# Computed density of states near the Fermi level, surface energy, band gap and mean nearest-neighbour distance for films that contain sulfur

Using CP2K, the density of states near the Fermi level, surface energy, band gap and mean nearest-neighbour distance of 7 films that contain sulfur were calculated with PBE. The results are tabulated below.

```
crystal,crystal structure,film,DOS within 0.2 eV of the Fermi level (states/eV per atom),surface energy (J/m²),band gap (eV),mean nearest-neighbour distance (Å)
NbPS(001),Immm,5.9 Å,0.48,1.406,0.00,2.4582
NiS(110),rock salt,13.2 Å,0.84,0.697,0.00,2.2938
CoMo2S4(100),C2/m,11.3 Å,0.61,2.339,0.00,2.2818
CoSbS(100),Pmn2_1,9.1 Å,0.76,1.027,0.00,2.2770
Ni2SeS(11-20),P-6m2,7.1 Å,1.11,0.193,0.00,2.2611
Ni3S2(10-11),R32,8.1 Å,0.60,0.683,0.00,2.2263
NiS2(001),Pa-3,8.3 Å,0.67,0.241,0.00,2.1718
```

NbPS(001) shows the largest mean nearest-neighbour distance of the table and NiS2(001) the smallest. In general, the mean nearest-neighbour distance is larger where the surface energy is higher. One exception is given by CoMo2S4(100) and NbPS(001), with values of surface energy of 2.339 J/m² and 1.406 J/m² and values of mean nearest-neighbour distance of 2.2818 Å and 2.4582 Å. Here the crystal with the higher surface energy, CoMo2S4(100), has the smaller mean nearest-neighbour distance.